## Results for crystals of space group I4mm: c-axis Drude plasma energy and basal-plane product of resistivity and mean free path

Each of the 10 crystals of space group I4mm below is given with its c-axis Drude plasma energy and basal-plane product of resistivity and mean free path. These were calculated with PBEsol in GPAW.

```
crystal    c-axis Drude plasma energy (eV)  basal-plane product of resistivity and mean free path (×10⁻¹⁶ Ω m²)
BaCuGe3                                2.2                                                                 15.3
BaAl2AuGe                              2.4                                                                 18.1
LaFeGe3                                3.9                                                                 25.6
LaRhGe3                                3.9                                                                 20.2
SrPdGe3                                4.1                                                                 13.7
SrIrGe3                                4.6                                                                 24.1
AlCoCu                                 4.7                                                                 12.3
HfTaNbSi3                              5.1                                                                 10.8
TaWMo                                  6.5                                                                  8.9
HfTaNbC3                               6.7                                                                  9.6
```

At 6.7 eV, the c-axis Drude plasma energy of HfTaNbC3 is the highest here. The c-axis Drude plasma energy of BaCuGe3, 2.2 eV, is the lowest. Crystals with a higher c-axis Drude plasma energy mostly have a smaller basal-plane product of resistivity and mean free path. SrIrGe3 and BaCuGe3 go against this. The c-axis Drude plasma energy of SrIrGe3 is higher, 4.6 eV against 2.2 eV. Yet its basal-plane product of resistivity and mean free path is larger, 24.1 ×10⁻¹⁶ Ω m² against 15.3 ×10⁻¹⁶ Ω m². The 3 crystals that contain tantalum have a mean c-axis Drude plasma energy of 6.1 eV. The rest average 3.7 eV.